## Results for crystals that contain oxygen: volume per atom and shear modulus

The table below lists the volume per atom and shear modulus of 15 crystals that contain oxygen, all calculated with PBE in ABINIT 10.8.3.

| crystal | structure | volume per atom (Å³) | shear modulus (GPa) |
|---|---|---|---|
| BaO | rock salt | 22.0 | 37.95 |
| BaZrO3 | cubic perovskite | 15.2 | 92.64 |
| BaCaZr2O6 | Fm-3m | 14.7 | 88.40 |
| BaSnO3 | cubic perovskite | 14.5 | 88.59 |
| SnPbO3 | cubic perovskite | 14.0 | 79.13 |
| BaTaO3 | cubic perovskite | 14.0 | 92.86 |
| SrSnO3 | cubic perovskite | 13.8 | 86.61 |
| GeSnO3 | cubic perovskite | 13.4 | 71.74 |
| HfTiPb2O6 | Fm-3m | 13.4 | 72.96 |
| NaTi2BiO6 | P4mm | 13.3 | 20.69 |
| Li6BrClO2 | P4/mmm | 12.2 | 36.89 |
| TiGeO3 | cubic perovskite | 11.7 | 83.54 |
| Mg3ZnO4 | Pm-3m | 9.8 | 103.41 |
| Mg3ZnO4 | P4/mmm | 9.8 | 102.79 |
| Mg3ZnO4 | Cmmm | 9.7 | 98.60 |

Mg3ZnO4 (Pm-3m) has the highest shear modulus in the table, at 103.41 GPa, and NaTi2BiO6 has the lowest shear modulus, at 20.69 GPa. Knowing the shear modulus of a crystal in this set says little about its volume per atom. Of the crystals listed, 3 contain zinc. Their shear modulus averages 101.60 GPa, against 71.00 GPa for the remaining ones.